### Computed estimated Vickers hardness, longitudinal speed of sound and Poisson's ratio of selected crystals that contain arsenic

For 10 crystals that contain arsenic, the estimated Vickers hardness, longitudinal speed of sound and Poisson's ratio given below were obtained from PET-OMAD-S calculations performed in UPET 0.3.1.

```
crystal             estimated Vickers hardness (GPa)  longitudinal speed of sound (km/s)  Poisson's ratio
Al4AsP3 (P-43m)                                  6.1                               6.978            0.280
AlGa2In2As3P2 (Cm)                               4.9                               4.760            0.286
GaIn2AsP2 (I-4m2)                                4.7                               4.629            0.293
AlGaSbAs (Pc)                                    4.7                               4.532            0.265
Ga4In2SbAs3P2 (P1)                               4.8                               4.450            0.277
Al3Ga2Sb4As (Cm)                                 4.4                               4.396            0.265
In3AsP2 (Cmc2_1)                                 4.2                               4.396            0.300
AlIn7Sb3As2P3 (Pm)                               3.7                               4.045            0.301
Al2In2Sb3As (R3m)                                3.4                               3.948            0.296
In4BSb4As (R3m)                                  3.1                               3.649            0.313
```

For the majority of entries, a higher Poisson's ratio is accompanied by a lower estimated Vickers hardness. Comparing AlGa2In2As3P2 with Al3Ga2Sb4As gives a counterexample. The Poisson's ratio of AlGa2In2As3P2 (0.286) exceeds that of Al3Ga2Sb4As (0.265), while the estimated Vickers hardness of AlGa2In2As3P2 (4.9 GPa) is higher than that of Al3Ga2Sb4As (4.4 GPa).